For 7 films with (001) faces, the table gives the density of states near the Fermi level and work function that Quantum ESPRESSO 7.5 yields at the PBEsol level. We take the crystal structures as relaxed with PBE and do not relax them again.

```
crystal        crystal structure                     film  DOS within 0.2 eV of the Fermi level (states/eV per atom)  work function (eV)
TaB(001)               rock salt                    9.2 Å                                                      0.206               4.894
W2Mo(001)                   Fmmm                   20.2 Å                                                      0.621               4.886
TiSi(001)                   Pnma                   10.0 Å                                                      0.866               4.137
Ta(001)                      bcc                   13.3 Å                                                      0.986               3.879
In(001)                        –  12 Å, In at the surface                                                      0.536               3.848
HfTi2CN2(001)               Immm                   13.9 Å                                                      0.401               3.307
Zr2TiN3(001)              I4/mmm                    6.8 Å                                                      0.412               2.247
```

The density of states near the Fermi level reaches its maximum for Ta(001) (0.986 states/eV per atom) and its minimum for TaB(001) (0.206 states/eV per atom). Across the table, the work function gives no clear guide to the density of states near the Fermi level. Ta(001) and In(001) have nearly the same work function (3.879 eV and 3.848 eV) but clearly different values of the density of states near the Fermi level (0.986 states/eV per atom and 0.536 states/eV per atom).